**Calculated density and mean nearest-neighbour distance for crystals that contain selenium**

For 18 crystals that contain selenium, density and mean nearest-neighbour distance were computed using PBE in CP2K, and the results are collected below.

| crystal | structure | density (g/cm³) | mean nearest-neighbour distance (Å) |
|---|---|---|---|
| Li2Al2TeSe3 | C2 | 3.54 | 2.486 |
| Cd8Te5Se3 | Pm | 5.41 | 2.760 |
| GeSb2Te2Se2 | Pmm2 | 5.48 | 2.752 |
| InSe | I4/mcm | 5.49 | 2.856 |
| HfTiZn2Cu4Se8 | C2 | 5.53 | 2.461 |
| Zn3HgSe4 | P3m1 | 5.80 | 2.515 |
| NaBiSe2 | P4/mmm | 6.03 | 2.915 |
| HfSnSe4 | Cmmm | 6.12 | 2.673 |
| Cd2Hg2TeSe2S | Cmm2 | 6.31 | 2.669 |
| LuPb2AsSe6 | P4/mmm | 6.39 | 2.756 |
| ScGaAu2Se4 | P-3m1 | 6.59 | 2.499 |
| Zr2Ge2SeO | P4mm | 6.66 | 2.585 |
| TiMoSeS | P3m1 | 6.69 | 2.487 |
| ZrHfSe4 | Pmmn | 6.71 | 2.691 |
| Hg3TeSeS | P3m1 | 7.33 | 2.691 |
| Hg7Te5Se2 | R3m | 7.33 | 2.819 |
| ReMoSe2C2 | P2/m | 8.10 | 2.194 |
| HfSeO | half-Heusler | 8.66 | 2.573 |

The mean nearest-neighbour distance and the density do not follow each other in any clear way here. With mean nearest-neighbour distances of 2.486 Å and 2.487 Å, Li2Al2TeSe3 and TiMoSeS are close, but their densities of 3.54 g/cm³ and 6.69 g/cm³ are not.